We tabulate the surface energy and mean nearest-neighbour distance for 14 films that contain nickel. Every entry was calculated. The method is PET-OMat-S, and the program is UPET.

| crystal | crystal structure | film | surface energy (J/m²) | mean nearest-neighbour distance (Å) |
|---|---|---|---|---|
| MgNiO2(11-20) | R-3m | 6.0 Å | 2.0 | 2.01 |
| NiO(001) | rock salt | 12.6 Å | 0.9 | 2.10 |
| NiSi(100) | Pnma | 5.1 Å | 2.0 | 2.28 |
| Ni2SiGe(100) | Pmn2_1 | 5.1 Å | 1.5 | 2.29 |
| CoNi2Si6(10-10) | P-3m1 | 9.8 Å | 1.5 | 2.29 |
| Ni3Si(311) | Cu3Au type | 7.3 Å | 2.3 | 2.34 |
| FeCo2Ni(100) | I-4m2 | 3.5 Å | 2.5 | 2.35 |
| FeCoNi(100) | I4mm | 3.7 Å | 2.4 | 2.35 |
| NiIrSiGe(010) | Pmc2_1 | 17.8 Å | 2.3 | 2.37 |
| AlCo2Ni(100) | I4/mmm | 3.6 Å | 2.2 | 2.40 |
| Fe2CoNi(100) | Imm2 | 7.4 Å | 2.3 | 2.40 |
| BaCoNiAs2(100) | I-4m2 | 4.0 Å | 0.7 | 2.47 |
| ZrNiGe2(100) | Pmn2_1 | 7.9 Å | 1.2 | 2.49 |
| La2InNi2(100) | P4/mbm | 15.0 Å | 1.0 | 2.75 |

The largest mean nearest-neighbour distance belongs to La2InNi2(100), with 2.75 Å. The smallest belongs to MgNiO2(11-20), with 2.01 Å. The mean nearest-neighbour distance and the surface energy seem unrelated in this set.